**Crystals that contain copper compared by maximum atomic spin moments**

Using VASP and rMS-RPBEl, I worked out the maximum atomic spin moments of 6 crystals that contain copper. The results are gathered in the table. The geometries were relaxed beforehand, using r2SCAN. I include the mean atomic mass for reference. It depends only on the formula.

```json
[
  {"crystal": "Hf2ZnCuO6 (R3)", "max. spin moment of an atom (μB)": 0.67, "mean atomic mass (u)": 58.19},
  {"crystal": "MnCu3O4 (Fmmm)", "max. spin moment of an atom (μB)": 3.55, "mean atomic mass (u)": 38.70},
  {"crystal": "MnCuO2 (I4_122)", "max. spin moment of an atom (μB)": 3.40, "mean atomic mass (u)": 37.62},
  {"crystal": "Mn3CuO4 (Fmmm)", "max. spin moment of an atom (μB)": 3.26, "mean atomic mass (u)": 36.54},
  {"crystal": "ZnCuSn2O6 (R3)", "max. spin moment of an atom (μB)": 0.67, "mean atomic mass (u)": 46.23},
  {"crystal": "Ta2CuO6 (Cmmm)", "max. spin moment of an atom (μB)": 0.68, "mean atomic mass (u)": 57.94}
]
```

Crystals with a higher mean atomic mass mostly turn out to have a smaller maximum atomic spin moment. The tendency does not hold for MnCu3O4 compared with Mn3CuO4. Although the mean atomic mass of MnCu3O4 is higher (38.70 u against 36.54 u), its maximum atomic spin moment, 3.55 μB, is larger than the 3.26 μB of Mn3CuO4. Splitting the table in two, I get a mean maximum atomic spin moment of 3.40 μB for the 3 crystals that contain manganese and of 0.67 μB for the rest.